## The gap between filled and empty levels and maximum atomic spin moment of germanium vacancies

Each of the 12 germanium vacancies below appears with its gap between filled and empty levels and maximum atomic spin moment. The values come from calculations with HSE06 in VASP. The structures we use had previously been relaxed with a different method, PBE.

\begin{tabular}{lrrrr}
\hline
crystal & crystal structure & defect & gap between filled and empty levels (eV) & max. spin moment of an atom (μB) \\
\hline
Cs2TiGe3O9 & P6\_3/m & Ge vacancy, cell of 29 atoms & 0.2 & 1.0 \\
TiGeO4 & Cmmm & Ge vacancy, cell of 23 atoms & 1.5 & 0.9 \\
CdGeAsN & P3m1 & Ge vacancy, cell of 35 atoms & 0.0 & 0.7 \\
SiGeO4 & P2/c & Ge vacancy, cell of 23 atoms & 0.5 & 0.6 \\
Ge3N4 & P6\_3/m & Ge vacancy, cell of 27 atoms & 1.4 & 0.6 \\
SiGe5N8 & Pm & Ge vacancy (site 4 of 5), cell of 41 atoms & 1.6 & 0.6 \\
Si3Ge3N8 & Pm & Ge vacancy (site 3 of 3), cell of 27 atoms & 1.0 & 0.6 \\
Si2GeN4 & Pm & Ge vacancy (site 1 of 2), cell of 27 atoms & 0.9 & 0.6 \\
GeSnO4 & Cmmm & Ge vacancy, cell of 23 atoms & 0.0 & 0.6 \\
GeO2 & P4\_2/mnm & Ge vacancy, −2\% biaxial strain in the (001) plane, cell of 23 atoms & 0.0 & 0.5 \\
GeS2 & – & Ge vacancy, sheet, cell of 35 atoms & 1.7 & 0.4 \\
Si3Ge4Sn & R3m & Ge vacancy (site 8 of 8), cell of 47 atoms & 0.0 & 0.0 \\
\hline
\end{tabular}

The maximum atomic spin moment varies from crystal to crystal without any evident link to the gap between filled and empty levels.